# Computed density and lattice parameter a across crystals of space group P3m1

The table lists the density and lattice parameter a of 17 crystals of space group P3m1, calculated with MEAM in LAMMPS. The mean atomic mass is fixed by the formula and does not depend on the calculations.

<table>
<tr><th>crystal</th><th>density (g/cm³)</th><th>a (Å)</th><th>mean atomic mass (u)</th></tr>
<tr><td>Si5C</td><td>2.5</td><td>3.646</td><td>25.4</td></tr>
<tr><td>Si7C</td><td>2.5</td><td>3.642</td><td>26.1</td></tr>
<tr><td>Si3C</td><td>2.6</td><td>3.508</td><td>24.1</td></tr>
<tr><td>Si5C3</td><td>2.9</td><td>3.286</td><td>22.1</td></tr>
<tr><td>Si7C5</td><td>3.0</td><td>3.179</td><td>21.4</td></tr>
<tr><td>SiC</td><td>3.2</td><td>3.065</td><td>20.0</td></tr>
<tr><td>Si2C</td><td>3.0</td><td>3.037</td><td>22.7</td></tr>
<tr><td>TiAl</td><td>3.6</td><td>2.907</td><td>37.4</td></tr>
<tr><td>FePd</td><td>10.0</td><td>2.674</td><td>81.1</td></tr>
<tr><td>CoPd</td><td>10.5</td><td>2.669</td><td>82.7</td></tr>
<tr><td>NiPt</td><td>15.9</td><td>2.668</td><td>126.9</td></tr>
<tr><td>Co7Pd3</td><td>9.8</td><td>2.625</td><td>73.2</td></tr>
<tr><td>Co4Cu3</td><td>8.8</td><td>2.517</td><td>60.9</td></tr>
<tr><td>Co9Cu5</td><td>8.8</td><td>2.514</td><td>60.6</td></tr>
<tr><td>FeCoNi</td><td>8.5</td><td>2.511</td><td>57.8</td></tr>
<tr><td>FeCo2Ni</td><td>8.6</td><td>2.508</td><td>58.1</td></tr>
<tr><td>FeCo4Ni3</td><td>8.7</td><td>2.498</td><td>58.5</td></tr>
</table>

Of all the entries, Si5C has the largest lattice parameter a, at 3.646 Å. The smallest lattice parameter a, 2.498 Å, is found for FeCo4Ni3. As a tendency, a larger lattice parameter a goes with a lower density. FePd and FeCoNi run against this: FePd has the larger lattice parameter a (2.674 Å against 2.511 Å), yet its density is higher, 10.0 g/cm³ against 8.5 g/cm³. A further exception is CoPd against FeCo2Ni. CoPd has the larger lattice parameter a (2.669 Å against 2.508 Å), yet its density, at 10.5 g/cm³, is higher than the 8.6 g/cm³ of FeCo2Ni. Averaged over the 7 crystals that contain carbon, the lattice parameter a is 3.338 Å. The remaining crystals average 2.609 Å. The lattice parameter a is almost equal for FePd and NiPt, at 2.674 Å and 2.668 Å, yet their density differs clearly, 10.0 g/cm³ against 15.9 g/cm³.